**Survey of films with (100) faces: mean nearest-neighbour distance and surface energy**

Below are 11 films with (100) faces with their mean nearest-neighbour distance and surface energy. Every value comes from a PET-OMat-S calculation in UPET.

| crystal | crystal structure | film | mean nearest-neighbour distance (Å) | surface energy (J/m²) |
|---|---|---|---|---|
| Rh2Ru5(100) | C2/m | 13.2 Å | 2.6087 | 2.60 |
| NbNi3(100) | Pmmn | 4.2 Å | 2.4729 | 2.17 |
| TiSi2(100) | Cmcm | 5.3 Å | 2.4881 | 1.98 |
| VFeSi2(100) | P2_1 | 4.6 Å | 2.3294 | 1.84 |
| Ta2FeO6(100) | P4_2/mnm | 9.6 Å | 1.9380 | 0.94 |
| FeTeS(100) | Pmn2_1 | 7.2 Å | 2.2517 | 0.79 |
| AlInAsP(100) | Pmn2_1 | 8.2 Å | 2.4334 | 0.64 |
| AlGa2As3(100) | Imm2 | 10.2 Å | 2.4698 | 0.61 |
| Ag3Sn(100) | Pmmn | 9.8 Å | 2.9789 | 0.53 |
| SrAgSF(100) | P4/nmm | 4.0 Å | 2.4745 | 0.51 |
| Al3Ga2Sb5(100) | Imm2 | 4.4 Å | 2.6409 | 0.43 |

The surface energy ranges from 0.43 J/m² for Al3Ga2Sb5(100) to 2.60 J/m² for Rh2Ru5(100). In this table, the surface energy and the mean nearest-neighbour distance show no clear relation. A mean surface energy of 0.56 J/m² holds for the 3 crystals that contain aluminium, against 1.42 J/m² for the rest.